**Crystals of space group P4mm: density and density of states near the Fermi level**

I ran 8 crystals of space group P4mm through VASP 6.6.1 at the PBE level. The table gives their density and density of states near the Fermi level. The mean atomic mass isn't a calculated result. It follows from the formula.

| crystal | density (g/cm³) | mean atomic mass (u) | DOS within 0.2 eV of the Fermi level (states/eV per atom) |
|---|---|---|---|
| Al3CuPtIr | 10.5 | 88.63 | 0.3 |
| La2Pd3IrSn4 | 9.1 | 126.41 | 0.6 |
| La2Pd3IrGe4 | 9.1 | 107.98 | 0.6 |
| Fe3CoNiPd | 8.7 | 65.26 | 1.1 |
| La2Pd3IrSi4 | 8.1 | 90.16 | 0.6 |
| Ni3PtSi4 | 8.0 | 60.44 | 0.3 |
| Al2NiCu | 5.5 | 44.05 | 0.3 |
| ScVSi2S2 | 3.9 | 36.03 | 0.5 |

ScVSi2S2 has the lowest density here, 3.9 g/cm³. At the other end is Al3CuPtIr, with 10.5 g/cm³. Crystals with a higher density mostly have a higher mean atomic mass as well. It's a tendency, not a rule. It doesn't hold for every pair. Al3CuPtIr has a density of 10.5 g/cm³ and La2Pd3IrSn4 one of 9.1 g/cm³. Still, the mean atomic mass of Al3CuPtIr (88.63 u) is lower than that of La2Pd3IrSn4 (126.41 u). Each atom in La2Pd3IrSn4 takes up 23.0 Å³, in Al3CuPtIr only 14.0 Å³. So La2Pd3IrSn4 is less dense, although its atoms are heavier.